We used UPET with PET-OMAD-S to calculate the elastic constant C13, mean nearest-neighbour distance, elastic constant C11 and elastic constant C33 of 20 crystals that contain boron, and the table summarizes what came out.

| crystal | structure | C13 (GPa) | mean nearest-neighbour distance (Å) | C11 (GPa) | C33 (GPa) |
|---|---|---|---|---|---|
| In2BBi2P | I-4m2 | 45.8 | 2.496 | 74 | 79.57 |
| Y6GaPbB2 | P4/mmm | 28.2 | 2.674 | 129 | 129.94 |
| Al3InBAs5 | R3m | 38.7 | 2.366 | 115 | 153.88 |
| Cu4BN2Cl | P4/mmm | 91.4 | 1.860 | 148 | 170.01 |
| GaBAs2 | R3m | 46.0 | 2.173 | 156 | 204.01 |
| CuBSe2 | P3m1 | 58.0 | 2.111 | 100 | 207.11 |
| InB3P4 | I-42m | 87.9 | 2.049 | 218 | 210.56 |
| InB2P3 | I-4m2 | 86.2 | 2.084 | 191 | 213.11 |
| InBAsN | R3m | 55.4 | 1.832 | 211 | 273.81 |
| HfNbB4 | P6/mmm | 158.9 | 2.016 | 538 | 336.91 |
| Ta4B3 | R3m | 155.3 | 2.242 | 370 | 355.31 |
| AlBPN | R3m | 65.2 | 1.765 | 338 | 386.23 |
| B5As2P2N | R3m | 59.2 | 1.868 | 258 | 406.53 |
| NbVBC | R3m | 167.5 | 2.138 | 466 | 411.52 |
| Ta3B2 | P4/mbm | 153.6 | 2.231 | 473 | 418.06 |
| B3AsPN | P3m1 | 75.2 | 1.797 | 290 | 466.72 |
| In2B3N5 | R3m | 145.2 | 1.686 | 213 | 524.31 |
| GaB12C2 | R-3m | 16.9 | 1.689 | 479 | 524.70 |
| ScAlB2N4 | R3m | 106.5 | 1.680 | 334 | 602.34 |
| WMoB4 | R-3m | 177.6 | 1.931 | 548 | 630.44 |

The elastic constant C33 and the mean nearest-neighbour distance broadly move in opposite directions: a higher elastic constant C33 usually comes with a smaller mean nearest-neighbour distance. Ta3B2 and Cu4BN2Cl run against this tendency. Although the elastic constant C33 of Ta3B2 is higher, 418.06 GPa as against 170.01 GPa, its mean nearest-neighbour distance (2.231 Å) is larger than that of Cu4BN2Cl (1.860 Å). Y6GaPbB2 stands out with the largest mean nearest-neighbour distance, 2.674 Å, whereas the smallest value, 1.680 Å, is found for ScAlB2N4.